Table of defect formation energy and maximum gap near the Fermi level for point defects in crystals that contain bromine

This table collects calculated defect formation energy and maximum gap near the Fermi level for 6 point defects in crystals that contain bromine, obtained with PBE+D3(BJ) in Quantum ESPRESSO.

| crystal | crystal structure | defect | defect formation energy (eV) | max. gap near the Fermi level (eV) |
|---|---|---|---|---|
| Pb2I3Br | P3m1 | Br vacancy, cell of 23 atoms | 3.009 | 1.558 |
| SnPbI2Br2 | R3m | Br-on-I antisite (next to 3 Sn), cell of 24 atoms | -0.188 | 2.060 |
| SbSeBr | Pnma | Br-on-Se antisite, cell of 24 atoms | 0.421 | 1.195 |
| Sn2I3Br | P3m1 | I-on-Br antisite, cell of 24 atoms | 0.285 | 1.659 |
| BeBr2 | Ibam | Br vacancy, cell of 29 atoms | 2.174 | 2.121 |
| BiSeBr | Pnma | H interstitial, cell of 25 atoms | 1.221 | 1.278 |

The data give no sign of a clear connection between maximum gap near the Fermi level and defect formation energy. Of all entries, the Br vacancy in Pb2I3Br has the highest defect formation energy, 3.009 eV, and the Br-on-I antisite in SnPbI2Br2 the lowest, -0.188 eV. The energies listed are for neutral defects, where atoms are exchanged with the pure elements.